# Calculated density and volume per atom of crystals that contain yttrium

For 11 crystals that contain yttrium, the density and volume per atom were calculated with CHGNet 0.3.0, using the chgnet package. The results are collected in the following table. The mean atomic mass was derived from the formula of each crystal rather than from the calculations.

| crystal | structure | density (g/cm³) | volume per atom (Å³) | mean atomic mass (u) |
|---|---|---|---|---|
| YPt2Si2 | P4/nmm | 10.2 | 17.4 | 107.0 |
| YZn | CsCl type | 5.5 | 23.1 | 77.1 |
| YNi | Pnma | 6.1 | 20.2 | 73.8 |
| YS | rock salt | 4.7 | 21.3 | 60.5 |
| YMg | CsCl type | 3.4 | 27.5 | 56.6 |
| YO | zinc blende | 4.8 | 18.1 | 52.5 |
| Y3GeN3O2 | Fmm2 | 5.8 | 13.2 | 45.9 |
| Y2ZnNiO6 | R-3 | 6.0 | 11.1 | 39.8 |
| YSc2N3 | P-3m1 | 4.8 | 12.7 | 36.8 |
| YAlO3 | cubic perovskite | 5.3 | 10.2 | 32.8 |
| YScSi2O7 | C2 | 3.6 | 12.5 | 27.5 |

The volume per atom and the mean atomic mass went largely together: a larger volume per atom usually came with a higher mean atomic mass. An exception was found in YMg and YPt2Si2. Although the volume per atom was larger for YMg (27.5 Å³) than for YPt2Si2 (17.4 Å³), the mean atomic mass of YMg was lower: 56.6 u against 107.0 u.